Crystals of four elements, calculated mean nearest-neighbour distance, density and formation energy

This table gives 14 crystals of four elements with their mean nearest-neighbour distance, density and formation energy, calculated in VASP 6.6.1 with PBE. Mean atomic mass is taken from the formula alone.

| crystal | mean nearest-neighbour distance (Å) | mean atomic mass (u) | density (g/cm³) | formation energy (eV/atom) |
|---|---|---|---|---|
| Si2GeSn3C6 (Cm) | 1.975 | 46 | 5.6 | 0.480 |
| GaAgB4C4 (P2/m) | 1.688 | 27 | 4.2 | 0.186 |
| AlTlAsP (P3m1) | 2.473 | 84 | 5.4 | -0.138 |
| Al2In6Sb5As3 (C2) | 2.658 | 99 | 5.1 | -0.176 |
| Sn4TeSeS2 (Pmmm) | 2.994 | 93 | 5.6 | -0.338 |
| HfW5CN5 (P3m1) | 2.198 | 98 | 15.5 | -0.345 |
| Sc4Fe3CoRh4 (P2/m) | 2.600 | 68 | 7.3 | -0.539 |
| Sc2AlBP4 (Pm) | 2.238 | 31 | 2.7 | -0.564 |
| Ti2Pb2P3Cl3 (P-6m2) | 2.642 | 71 | 5.5 | -0.600 |
| La2HfSe2N2 (P-6m2) | 2.534 | 92 | 7.1 | -1.277 |
| Mg2TiSnO6 (Pmm2) | 1.941 | 31 | 3.8 | -2.252 |
| Ca2NbBiO6 (I4/m) | 2.125 | 48 | 5.5 | -2.402 |
| ZrTa2SiO8 (P-4m2) | 2.005 | 51 | 7.8 | -2.459 |
| SrHfAl2O6 (P-3m1) | 1.935 | 42 | 5.6 | -2.961 |

- Mean nearest-neighbour distance spans from 1.688 Å for GaAgB4C4 to 2.994 Å for Sn4TeSeS2.
- A higher mean atomic mass generally goes with a larger mean nearest-neighbour distance here, though not in every case.
- HfW5CN5 and Sc4Fe3CoRh4 go against this: HfW5CN5 has the higher mean atomic mass (98 u against 68 u) but the smaller mean nearest-neighbour distance (2.198 Å against 2.600 Å).